**Values of band gap, electron affinity and ionisation energy for films that contain indium**

Calculations with RPBE, performed in VASP, provide the band gap, electron affinity and ionisation energy of the 9 films that contain indium shown below. The calculations start from structures previously relaxed with PBEsol.

| crystal | crystal structure | film | band gap (eV) | electron affinity (eV) | ionisation energy (eV) |
|---|---|---|---|---|---|
| In2S3(0001) | R-3c | 11.7 Å | 1.0 | 5.7 | 6.69 |
| AlIn2P2N(11-20) | P3m1 | 3.8 Å | 1.9 | 3.6 | 5.47 |
| Al2InAsP2(11-20) | P3m1 | 6.0 Å | 0.5 | 4.8 | 5.34 |
| In2TeS(100) | Pmn2_1 | 8.4 Å | 0.9 | 4.4 | 5.28 |
| InN(11-20) | wurtzite | 7.1 Å | 0.6 | 4.6 | 5.16 |
| InAs(110) | zinc blende | 4.3 Å | 1.6 | 3.4 | 4.97 |
| GaInSb2(11-20) | P3m1 | 4.5 Å | 1.3 | 3.6 | 4.93 |
| Sc3In2N5(010) | Immm | 4.6 Å | 1.1 | 2.7 | 3.87 |
| Lu3InN4(010) | C2/m | 8.3 Å | 0.4 | 2.9 | 3.25 |

In most cases, a crystal with a larger electron affinity than another also has the higher ionisation energy of the two. Compared with AlIn2P2N(11-20), InN(11-20) has a larger electron affinity (4.6 eV versus 3.6 eV) but a lower ionisation energy (5.16 eV versus 5.47 eV), contrary to the general pattern. At 6.69 eV, In2S3(0001) has the highest ionisation energy in the table, and Lu3InN4(010), at 3.25 eV, has the lowest.